# Computed mean nearest-neighbour distances across crystals of two elements

What follows is a table of mean nearest-neighbour distances for 19 crystals of two elements, computed with PBE in VASP 6.6.1. Keep in mind that the mean atomic mass is simply worked out from the formula.

| crystal | structure | mean nearest-neighbour distance (Å) | mean atomic mass (u) |
|---|---|---|---|
| Ta2H | C2/m | 1.934 | 121 |
| Si3C | Pmma | 2.118 | 24 |
| Si6C | R3m | 2.172 | 26 |
| Co2Ir | I4/mcm | 2.339 | 103 |
| Mg3P2 | Ia-3 | 2.546 | 27 |
| Nb3Au | Pm-3n | 2.693 | 119 |
| PdSb2 | Pa-3 | 2.717 | 117 |
| TaMo7 | P2/m | 2.730 | 107 |
| Ga3Au | Pm-3n | 2.739 | 102 |
| GaGe | NiAs type | 2.742 | 71 |
| EuAl4 | I4/mmm | 2.743 | 52 |
| BaH2 | fluorite | 2.753 | 46 |
| W4Mo | I4/mmm | 2.753 | 166 |
| K2Se3 | Cmc2_1 | 2.793 | 63 |
| ZnAg | R-3m | 2.810 | 87 |
| InAg2 | Amm2 | 2.945 | 110 |
| ScTa | Pmmn | 3.015 | 113 |
| Ge2Sn3 | P4/mbm | 3.040 | 100 |
| CaPb2 | P6_3/mmc | 3.344 | 151 |

In this table, mean atomic mass and mean nearest-neighbour distance don't appear to be related in any clear way. The largest mean nearest-neighbour distance in the table belongs to CaPb2 at 3.344 Å, and the smallest to Ta2H at 1.934 Å. Between Ta2H and Nb3Au there is little difference in mean atomic mass (121 u vs. 119 u), but a clear one in mean nearest-neighbour distance (1.934 Å vs. 2.693 Å).